Computed values of maximum gap near the Fermi level, distance to the site's neighbours, change in volume per atom and substitution energy for point defects in crystals that contain phosphorus

For 10 point defects in crystals that contain phosphorus, the maximum gap near the Fermi level, distance to the site's neighbours, change in volume per atom and substitution energy were computed at the r2SCAN+rVV10 level with the unnamed plane-wave code. The results are collected in the table.

| crystal | crystal structure | defect | max. gap near the Fermi level (eV) | mean distance to neighbours (Å) | change in volume (%) | substitution energy (eV) |
|---|---|---|---|---|---|---|
| AlPO4 | I-4 | Si-doped, cell of 30 atoms | 6.24 | 1.624 | 0.8 | 5.0 |
| GaP | zinc blende | B-doped, cell of 54 atoms | 1.68 | 2.079 | -1.8 | 1.3 |
| Ga3InP4 | Amm2 | Zn-doped, cell of 32 atoms | 1.43 | 2.330 | -1.9 | 0.5 |
| CdGeP2 | I-42d | Zn-doped, cell of 32 atoms | 1.28 | 2.343 | -0.1 | 1.2 |
| Al3Ga4As5P2 | R3m | In-doped, cell of 42 atoms | 1.23 | 2.580 | 1.2 | 0.4 |
| BaCd2P2 | P-3m1 | Sn-doped, cell of 30 atoms | 0.64 | 2.819 | 2.2 | 1.9 |
| CdSiP2 | I-42d | Pt-doped, cell of 40 atoms | 0.63 | 2.355 | -1.6 | 0.4 |
| BaCuSi2P3 | P2_1/m | Pb-doped, cell of 28 atoms | 0.57 | 2.625 | 3.8 | 1.7 |
| NaSnP | P6_3mc | Bi-doped, cell of 24 atoms | 0.53 | 2.671 | 1.5 | 1.1 |
| In3AgP2Se2 | P-4m2 | Tl-doped, cell of 32 atoms | 0.32 | 2.598 | 0.4 | 1.1 |

Of all entries, the change in volume per atom is largest for Pb-doped BaCuSi2P3 (3.8 %) and smallest for Zn-doped Ga3InP4 (-1.9 %). The distance to the site's neighbours is mostly larger where the change in volume per atom is larger. Against this trend, the distance to the site's neighbours of Si-doped AlPO4 (1.624 Å) is smaller than that of Pt-doped CdSiP2 (2.355 Å), even though the change in volume per atom of Si-doped AlPO4 (0.8 %) is larger than that of Pt-doped CdSiP2 (-1.6 %). The 3 crystals that contain gallium have a mean change in volume per atom of -0.8 %, the others one of 1.0 %. Defect energies are given for neutral defects, with atoms exchanged with the pure elements.